# Table of calculated band gap, effective hole mass and effective electron mass for crystals of space group C2 that contain tellurium

For 12 crystals of space group C2 that contain tellurium, the band gap, effective hole mass and effective electron mass were calculated with PBEsol. The calculations were performed with GPAW, and the results are collected in the table.

| crystal | band gap (eV) | hole mass (mₑ) | electron mass (mₑ) |
|---|---|---|---|
| Li2Ga2TeSe3 | 1.94 | 0.403 | 0.23 |
| Li2In2Te3S | 1.38 | 0.333 | 0.20 |
| ZrHfTeSeS2 | 1.16 | 1.311 | 1.26 |
| Zn6Te5Se | 1.13 | 0.187 | 0.08 |
| Zn2BeHgTe4 | 0.97 | 0.193 | 0.09 |
| Zn4Te2SeS | 0.92 | 0.270 | 0.10 |
| ZnGa2Te2Se2 | 0.82 | 0.195 | 0.19 |
| Al3GaAg4Te4Se4 | 0.73 | 0.216 | 0.09 |
| AlIn3Hg2Te8 | 0.65 | 0.148 | 0.08 |
| Ga2Cu2TeS3 | 0.52 | 0.242 | 0.09 |
| AlGaCu2Te2Se2 | 0.42 | 0.172 | 0.07 |
| Mg2Ag4SiGeTe8 | 0.36 | 0.158 | 0.08 |

With 1.94 eV, Li2Ga2TeSe3 has the largest band gap of all crystals in the table, whereas the band gap of Mg2Ag4SiGeTe8 is smallest, at 0.36 eV. Where the band gap is larger, the effective electron mass is mostly larger too. One deviation from the trend is found when Zn6Te5Se is compared with ZnGa2Te2Se2: with a larger band gap (1.13 eV against 0.82 eV), Zn6Te5Se nevertheless has an effective electron mass that is smaller (0.08 mₑ against 0.19 mₑ). Among the crystals in the table, 3 contain aluminium. Their mean band gap is 0.60 eV, while that of the others is 1.02 eV.